## Sheets that contain selenium: mean nearest-neighbour distance, effective hole mass and energy above the bulk

Here are 9 sheets that contain selenium with their mean nearest-neighbour distance, effective hole mass and energy above the bulk. Every value comes from a PBE+D3(BJ) calculation in GPAW.

| crystal | form | mean nearest-neighbour distance (Å) | hole mass (mₑ) | energy above the bulk (J/m²) |
|---|---|---|---|---|
| ZrHf3Se7S | single layer | 2.64 | 0.18 | 0.45 |
| Hf3Se2S4 | single layer | 2.57 | 0.21 | 0.40 |
| W3SeS5 | single layer | 2.42 | 0.43 | 0.55 |
| Sn3SeS5 | single layer | 2.59 | 0.45 | 0.32 |
| WMoSeS3 | single layer | 2.42 | 0.53 | 0.55 |
| Mo2TeSe2S | single layer | 2.49 | 0.70 | 0.49 |
| ScSb3Te4Se2 | single layer | 2.83 | 0.71 | 0.44 |
| WMoSe4 | 4 layers | 2.53 | 0.86 | 0.59 |
| WMoSe3S | 2 layers | 2.47 | 1.23 | 0.59 |

For the 4 crystals that contain tungsten, the mean energy above the bulk comes to 0.57 J/m². The others average 0.42 J/m². On the whole, the crystals with a higher energy above the bulk are the ones with a smaller mean nearest-neighbour distance. ZrHf3Se7S breaks this: its energy above the bulk is higher than that of Hf3Se2S4, 0.45 J/m² against 0.40 J/m², yet its mean nearest-neighbour distance is larger, 2.64 Å against 2.57 Å. ScSb3Te4Se2 and Sn3SeS5 break the trend too: ScSb3Te4Se2 has the higher energy above the bulk, 0.44 J/m² against 0.32 J/m², yet its mean nearest-neighbour distance is larger, 2.83 Å against 2.59 Å.